For 14 films with (100) faces that contain phosphorus, this entry gives density of states near the Fermi level, mean nearest-neighbour distance and work function as obtained from PBEsol calculations in GPAW.

```
crystal       crystal structure                    film  DOS within 0.2 eV of the Fermi level (states/eV per atom)  mean nearest-neighbour distance (Å)  work function (eV)
CoP(100)                      –   8 Å, P at the surface                                                      0.649                                2.184               5.169
WP2(100)                 Cmc2_1                   9.5 Å                                                      0.596                                2.269               4.853
CrP(100)                      –   8 Å, P at the surface                                                      0.977                                2.288               4.970
RuP(100)                      –   8 Å, P at the surface                                                      0.802                                2.315               4.998
Ru3AsP2(100)                  –  8 Å, As at the surface                                                      0.798                                2.357               4.679
TaVP2(100)                 Imm2                   9.6 Å                                                      0.674                                2.369               4.766
Mo2AsP(100)              Pmn2_1                   8.2 Å                                                      0.775                                2.409               4.436
ZrCuSiP(100)             P4/nmm                   7.1 Å                                                      0.494                                2.418               4.737
MoP2(100)                  C2/m                   3.7 Å                                                      0.642                                2.421               4.678
ZrVP(100)                  Pnma                   6.6 Å                                                      0.757                                2.473               4.602
Ta2AsP(100)                Imm2                   8.4 Å                                                      0.557                                2.486               4.795
SnP(100)                   I4mm                  11.5 Å                                                      0.325                                2.592               4.735
CsMnP(100)               P4/nmm                   9.5 Å                                                      0.656                                2.616               2.186
SrSnP(100)               P4/nmm                   6.5 Å                                                      0.249                                2.621               3.345
```

In most cases, a crystal whose mean nearest-neighbour distance is larger has a smaller work function. Ta2AsP(100) runs against this tendency: its mean nearest-neighbour distance of 2.486 Å is larger than that of Ru3AsP2(100) (2.357 Å), yet its work function, 4.795 eV, is larger than the 4.679 eV of Ru3AsP2(100). In the comparison of SnP(100) with Mo2AsP(100), too, the tendency does not hold. With 2.592 Å, SnP(100) has the larger mean nearest-neighbour distance of the two (Mo2AsP(100): 2.409 Å), yet its work function of 4.735 eV is larger than the 4.436 eV found for Mo2AsP(100).